## Results for crystals of space group P3m1: elastic constant C11, Poisson's ratio, Debye temperature and minimum optical phonon frequency

The table lists the elastic constant C11, Poisson's ratio, Debye temperature and minimum optical phonon frequency of 11 crystals of space group P3m1, calculated with PBEsol in VASP 6.6.1.

| crystal | C11 (GPa) | Poisson's ratio | elastic Debye temperature (K) | min. optical phonon at Γ (cm⁻¹) |
|---|---|---|---|---|
| ZnBeHgTe3 | 77.7 | 0.3061 | 200.9 | 25.25 |
| Si4SnC5 | 422.2 | 0.1951 | 872.0 | 102.36 |
| TaMoN2 | 342.7 | 0.4037 | 334.1 | 92.48 |
| BeCd5Te4Se2 | 64.8 | 0.3494 | 177.5 | 19.15 |
| ScAl2GaN4 | 311.4 | 0.3185 | 631.1 | 96.72 |
| AlGa3SbAs3 | 107.1 | 0.2741 | 295.7 | 40.68 |
| CdHg3TeS3 | 73.2 | 0.3807 | 155.6 | 15.09 |
| BaGaGeH | 123.0 | 0.1870 | 313.9 | 104.66 |
| Cd2HgTe3 | 63.6 | 0.3525 | 148.8 | 19.76 |
| Zn2HgTe2S | 75.2 | 0.3373 | 190.4 | 21.53 |
| AlCoCu | 244.5 | 0.3226 | 428.7 | 112.31 |

Si4SnC5 has the highest Debye temperature, at 872.0 K. Cd2HgTe3 has the lowest, at 148.8 K. The elastic constant C11 and the Debye temperature tend to rise together: where the elastic constant C11 is higher, the Debye temperature is usually higher. The tendency does not hold for TaMoN2 and ScAl2GaN4. With an elastic constant C11 of 342.7 GPa against 311.4 GPa, TaMoN2 still has a Debye temperature of 334.1 K, which is lower than the 631.1 K of ScAl2GaN4. The mean Debye temperature is 174.6 K for the 5 crystals that contain tellurium and 479.2 K for all others.

Calculations of this kind do not show whether all of these crystals can be made. Some exist only on paper.